Table of Poisson's ratio and formation energy for crystals that contain hafnium

What follows is a table of Poisson's ratio and formation energy for 7 crystals that contain hafnium, computed with SIESTA 5.4.2 at the WC level.

\begin{tabular}{lrr}
\hline
crystal & Poisson's ratio & formation energy (eV/atom) \\
\hline
HfGeO4 (I-4m2) & 0.3613 & -2.543 \\
HfO2 (P4\_2/nmc) & 0.3567 & -3.781 \\
HfVF6 (Fm-3m) & 0.3437 & -3.505 \\
HfRuTe (half-Heusler) & 0.3230 & -0.576 \\
HfWO5 (Pmma) & 0.3204 & -2.827 \\
HfN (rock salt) & 0.2600 & -2.144 \\
BaSrHf2O6 (Fm-3m) & 0.2396 & -3.581 \\
\hline
\end{tabular}

The Poisson's ratios do not follow the formation energies in any clear way across this set.